For 8 crystals of three elements, density of states near the Fermi level, formation energy and Fermi velocity were calculated with r2SCAN using the unnamed code. The results are listed below.

| crystal | structure | DOS within 0.2 eV of the Fermi level (states/eV per atom) | formation energy (eV/atom) | mean Fermi velocity (×10⁵ m/s) |
|---|---|---|---|---|
| InCu2Sn | P-6m2 | 0.3 | -0.004 | 11.217 |
| TlAuTe2 | I-4m2 | 0.6 | -0.033 | 5.652 |
| NbW2Mo | Pmmm | 0.4 | -0.077 | 7.918 |
| Ti2AlMo | P4/mmm | 0.6 | -0.371 | 3.804 |
| NbVC2 | R-3m | 0.4 | -0.598 | 4.901 |
| TiWN | P3m1 | 0.4 | -0.853 | 5.468 |
| TiNbN2 | R3m | 0.5 | -1.267 | 4.233 |
| PaSO | half-Heusler | 1.1 | -2.350 | 1.678 |

InCu2Sn has the highest formation energy, -0.004 eV/atom, and PaSO the lowest, -2.350 eV/atom. Crystals with a higher Fermi velocity mostly have a higher formation energy as well. TiWN and Ti2AlMo do not fit this pattern. Fermi velocity is higher for TiWN (5.468 ×10⁵ m/s against 3.804 ×10⁵ m/s), while its formation energy is lower (-0.853 eV/atom against -0.371 eV/atom).